Results for crystals that contain calcium: maximum zone-centre phonon frequency without LO shift, minimum optical phonon frequency and density

The table below lists maximum zone-centre phonon frequency without LO shift, minimum optical phonon frequency and density for 12 crystals that contain calcium, all calculated with PBE in VASP.

| crystal | max. phonon at Γ, no LO shift (cm⁻¹) | min. optical phonon at Γ (cm⁻¹) | density (g/cm³) |
|---|---|---|---|
| Ca2HN (P-3m1) | 741.3 | 173.73 | 2.4 |
| CaSb2O6 (P-31m) | 629.1 | 136.87 | 5.0 |
| CaTi2SnO6 (Amm2) | 806.8 | 105.18 | 4.4 |
| CaMg7Ge4 (P-43m) | 304.8 | 104.97 | 3.0 |
| CaZrSeC (P3m1) | 783.8 | 103.13 | 3.5 |
| BaCaSO (R3m) | 312.7 | 84.45 | 4.1 |
| CaTi2PbO6 (Pmm2) | 756.8 | 78.14 | 5.4 |
| CaY2Se4 (spinel) | 212.0 | 46.21 | 4.1 |
| CaMgTe4 (P2_1/c) | 206.7 | 34.93 | 4.8 |
| Ca2Li2SbAs (Pmm2) | 434.3 | 24.99 | 3.4 |
| CaHfSO2 (P4/mmm) | 529.1 | −195.11 | 5.5 |
| CaTiSO2 (P4/mmm) | 419.8 | −265.72 | 3.4 |

There is no obvious pattern connecting minimum optical phonon frequency with density in the table. For density, the range runs from 2.4 g/cm³ for Ca2HN up to 5.5 g/cm³ for CaHfSO2. Negative values in the phonon table are imaginary frequencies, written with a minus sign. Where one appears, the structure is not stable in this form.